### Point defects in crystals that contain thallium and their calculated gap between filled and empty levels, maximum shift of a host atom and outward shift of the neighbours

Each row is one of 11 point defects in crystals that contain thallium, and the columns give the gap between filled and empty levels, maximum shift of a host atom and outward shift of the neighbours. The numbers are calculated, using r2SCAN as implemented in the unnamed plane-wave code.

| crystal | crystal structure | defect | gap between filled and empty levels (eV) | max. shift of a host atom (Å) | mean outward shift of neighbours (Å) |
|---|---|---|---|---|---|
| Tl2HgSiTe4 | I-42m | Si vacancy, cell of 31 atoms | 0.812 | 0.93 | 0.588 |
| Tl3AsSe2S | Cm | Tl-on-As antisite, cell of 28 atoms | 0.744 | 0.45 | 0.300 |
| CsKTl2O2 | P-1 | K vacancy, cell of 35 atoms | 0.000 | 0.29 | 0.250 |
| TlGeI3 | Cmcm | I vacancy (site 2 of 2), cell of 29 atoms | 0.000 | 0.29 | 0.174 |
| Tl3AsSe3 | R3m | As-on-Tl antisite, cell of 28 atoms | 0.218 | 0.35 | 0.006 |
| Tl2O | – | O vacancy, sheet, cell of 35 atoms | 0.058 | 0.05 | -0.015 |
| TlCl | rock salt | Cl vacancy, cell of 31 atoms | 0.000 | 0.13 | -0.116 |
| RbTlTe | Pnma | Tl-on-Rb antisite, cell of 24 atoms | 1.505 | 0.11 | -0.054 |
| TlAgTe | Pnma | Tl vacancy, cell of 23 atoms | 0.000 | 0.20 | -0.048 |
| Tl3SbS3 | R3m | Sb vacancy, cell of 27 atoms | 0.000 | 1.22 | 1.076 |
| LuTlSe2 | R-3m | Se vacancy, cell of 27 atoms | 0.656 | 0.42 | 0.155 |

If you look for a relation between the gap between filled and empty levels and the maximum shift of a host atom here, you won't find a clear one. For the 3 crystals that contain tellurium, the gap between filled and empty levels averages 0.772 eV, compared with 0.209 eV for the remaining ones.